The table lists 10 crystals that contain silicon with their volume per atom and density, calculated with PBE in VASP 6.6.1. The mean atomic mass is not a calculated result. It follows from the formula.

| crystal | mean atomic mass (u) | volume per atom (Å³) | density (g/cm³) |
|---|---|---|---|
| SiGe3 (C222_1) | 61.49 | 22.8 | 4.471 |
| Ti2SiTe2 (P3m1) | 75.80 | 22.6 | 5.582 |
| SiGe2 (I4/mmm) | 57.78 | 18.2 | 5.266 |
| Al2SiO (P6/mmm) | 24.51 | 16.8 | 2.426 |
| Si3B4 (P6_3/m) | 18.21 | 16.1 | 1.873 |
| RuSi6 (P-62m) | 38.51 | 15.8 | 4.060 |
| Si3P (Cu3Au type) | 28.81 | 14.7 | 3.261 |
| Si3C2 (P-3m1) | 21.66 | 11.2 | 3.211 |
| SiC (I-43d) | 20.05 | 10.3 | 3.220 |
| SiB6 (Pm-3m) | 13.28 | 10.1 | 2.190 |

The largest volume per atom in the table is found for SiGe3 (22.8 Å³), the smallest for SiB6 (10.1 Å³). A larger volume per atom tends to go with a higher mean atomic mass, though not in every case. Against the tendency, the mean atomic mass of Al2SiO is lower than that of RuSi6 (24.51 u against 38.51 u), although Al2SiO has the larger volume per atom (16.8 Å³ against 15.8 Å³).